This table holds calculated values of the maximum gap near the Fermi level, maximum atomic spin moment and distance to the site's neighbours for 17 point defects in crystals that contain oxygen, obtained with r2SCAN in the unnamed code.

| crystal | crystal structure | defect | max. gap near the Fermi level (eV) | max. spin moment of an atom (μB) | mean distance to neighbours (Å) |
|---|---|---|---|---|---|
| Ba2LaRuO6 | R-3 | Se-doped, cell of 30 atoms | 0.74 | 1.802 | 2.47 |
| ZnO | zinc blende | Pd-doped, cell of 32 atoms | 0.85 | 1.140 | 2.15 |
| MgTa2O6 | P4_2/mnm | Cu-doped, cell of 36 atoms | 1.42 | 0.714 | 2.10 |
| TiO2 | Pbcn | N-doped, cell of 24 atoms | 1.48 | 0.624 | 2.02 |
| HfTiO4 | P2_1/m | N-doped, cell of 24 atoms | 2.19 | 0.618 | 2.14 |
| CaSeO4 | I4_1/a | N-doped, cell of 24 atoms | 1.89 | 0.567 | 1.74 |
| Ba3SrMo4O16 | P1 | N-doped, cell of 48 atoms | 2.40 | 0.557 | 1.84 |
| Zr3TiO8 | P-43m | 3.12% N | 3.09 | 0.492 | 1.88 |
| ZrSiO4 | C2 | 25% Ga | 3.30 | 0.405 | 1.84 |
| Lu4S5O | C2 | 20% As | 0.95 | 0.399 | 2.87 |
| SiO2 | I-42d | 25% Bi | 4.02 | 0.306 | 2.11 |
| WO3 | P6/mmm | 11.1% Hf | 0.79 | 0.265 | 2.04 |
| LiNbO3 | R3c | Hf-doped, cell of 40 atoms | 3.29 | 0.261 | 2.09 |
| LaAlO3 | R-3c | 12.5% Pb | 2.55 | 0.226 | 2.21 |
| Na4SeSO8 | F222 | Cl-doped, cell of 28 atoms | 3.05 | 0.216 | 2.67 |
| MgSc2GeO6 | P2_1/c | F-doped, cell of 40 atoms | 3.50 | 0.125 | 2.20 |
| InCuO2 | R-3m | P-doped, cell of 28 atoms | 0.78 | 0.117 | 2.02 |

The distance to the site's neighbours is largest for Lu4S5O with 20% As, at 2.87 Å, and smallest for N-doped CaSeO4, at 1.74 Å. In this table, the maximum atomic spin moment does not follow the distance to the site's neighbours in any clear way. A close match in distance to the site's neighbours, 2.15 Å for Pd-doped ZnO and 2.11 Å for SiO2 with 25% Bi, comes here with a clear gap in maximum atomic spin moment, 1.140 μB against 0.306 μB.